The work function, surface energy and net spin moment per atom of 9 films that contain nickel were computed at the PBE level with VASP 6.6.1. The table below collects the results.

```
crystal         crystal structure    film  work function (eV)  surface energy (J/m²)  net moment per atom (μB)
CdNiSe2(11-20)                R3m   8.2 Å                 5.1                    0.2                     0.068
AlCoNi(110)          half-Heusler   9.7 Å                 4.6                    1.4                     0.423
MnFeNiPd(100)                Ama2   8.6 Å                 4.5                    1.5                     1.982
NiPd(001)                    Pmmn   5.4 Å                 4.7                    1.6                     0.599
Ni2PdPt(110)                 Pmmm   8.7 Å                 5.2                    1.6                     0.552
FeNi2Pt(11-20)              P-6m2   3.9 Å                 4.7                    2.0                     1.214
MnFeNi(110)                  I4mm   5.2 Å                 4.3                    2.1                     2.419
FeNi(101)                  P4/mmm  12.3 Å                 4.9                    2.1                     1.662
Fe2CoNi(100)               I4/mmm   3.6 Å                 4.6                    2.3                     2.068
```

A higher surface energy generally went together with a larger net spin moment per atom. Against this tendency, the net spin moment per atom of FeNi2Pt(11-20) (1.214 μB) was smaller than that of MnFeNiPd(100) (1.982 μB), even though its surface energy was higher (2.0 J/m² against 1.5 J/m²). The 5 crystals that contain iron had a mean surface energy of 2.0 J/m², the others one of 1.2 J/m².